### Point defects in crystals that contain rhodium compared by density of states near the Fermi level, defect formation energy and maximum shift of a host atom

In this section we look at 17 point defects in crystals that contain rhodium, whose density of states near the Fermi level, defect formation energy and maximum shift of a host atom were calculated with r2SCAN in the unnamed code and are given in the table below.

\begin{tabular}{lrrrrr}
\hline
crystal & crystal structure & defect & DOS within 0.4 eV of the Fermi level (states/eV per atom) & defect formation energy (eV) & max. shift of a host atom (Å) \\
\hline
BaSrRh4Ge4 & C2/m & Rh interstitial, cell of 31 atoms & 0.3 & 1.0 & 0.5 \\
LaRh3B2 & P6/mmm & Rh-on-B antisite, cell of 36 atoms & 0.4 & 1.8 & 0.4 \\
HfRh3 & Cu3Au type & Hf-on-Rh antisite, cell of 32 atoms & 0.8 & -1.1 & 0.2 \\
ThGaRh & P-62m & Th-on-Rh antisite (next to 3 Ga and 6 Th), cell of 27 atoms & 0.6 & 4.6 & 0.2 \\
LaLuRh6B4 & P6/mmm & Rh vacancy, cell of 35 atoms & 0.4 & 2.8 & 0.1 \\
NiRhAs & P4/nmm & Rh vacancy, cell of 23 atoms & 0.3 & 0.9 & 0.1 \\
Rh & fcc & N interstitial, cell of 28 atoms & 1.3 & 1.8 & 0.1 \\
RhGe & Pnma & Ge vacancy, cell of 31 atoms & 0.5 & 3.0 & 0.1 \\
LiRh2Si2 & P4/mbm & Rh vacancy, cell of 29 atoms & 0.3 & 2.5 & 0.1 \\
Al3Rh2Ru & P4/mmm & Ru-on-Al antisite (14-fold site), cell of 24 atoms & 0.4 & 3.2 & 0.1 \\
Pt5Rh3 & I4/mmm & Pt vacancy (next to 8 Pt and 4 Rh), −0.5\% biaxial strain in the (001) plane, cell of 31 atoms & 1.5 & 0.8 & 0.1 \\
AlRh & CsCl type & Al vacancy, cell of 31 atoms & 0.2 & 0.1 & 0.1 \\
RhRu11 & Amm2 & Ru vacancy (site 8 of 8), cell of 35 atoms & 0.9 & 3.0 & 0.0 \\
Al4RhRu3 & Im-3m & Ru vacancy, cell of 31 atoms & 0.5 & 1.7 & 0.0 \\
RhMo & R-3m & Rh vacancy, −1\% biaxial strain in the (0001) plane, cell of 31 atoms & 1.0 & 2.9 & 0.0 \\
CuRh2Se4 & spinel & Rh-on-Cu antisite, cell of 28 atoms & 0.5 & 0.2 & 0.0 \\
RhRu3 & P-6m2 & Rh-on-Ru antisite (next to 12 Ru), cell of 36 atoms & 0.9 & 0.2 & 0.0 \\
\hline
\end{tabular}

Comparing the density of states near the Fermi level with the defect formation energy, we find no clear pattern connecting the two for these crystals. In the table, the Th-on-Rh antisite in ThGaRh has the highest defect formation energy and the Hf-on-Rh antisite in HfRh3 the lowest, with values of 4.6 eV and −1.1 eV respectively.

We treat the defects as neutral, with energies that refer to exchanging atoms with the pure elements.